This table covers 11 crystals of four elements. It shows maximum atomic spin moments. These were computed with PBE, using VASP. The mean atomic mass is not a calculated result. It follows from the formula.

```
crystal      structure  max. spin moment of an atom (μB)  mean atomic mass (u)
Co2Ni4W6B        Fd-3m                              0.48                112.81
Nb3CoRu2Ge3       Ima2                              0.69                 84.19
Mn2Ni6Pd3Pt       Pmm2                              3.72                 81.36
Ta4VFe5B5         Pmmn                              1.50                 73.87
Co4Ni2Mo6C       Fd-3m                              0.00                 72.37
Ti4CrFe2Ir         R3m                              0.37                 68.42
LaNdAl2Si2        Imm2                              3.11                 65.55
Zr3Al2CoB        Fd-3m                              0.00                 56.77
CaGa3Co10C        Fmm2                              1.75                 56.71
Mg4Ni6RhP6       Im-3m                              0.00                 43.42
MnZnCo2F8           Pm                              4.58                 32.51
```

In this table, mean atomic mass and maximum atomic spin moment show no clear relation.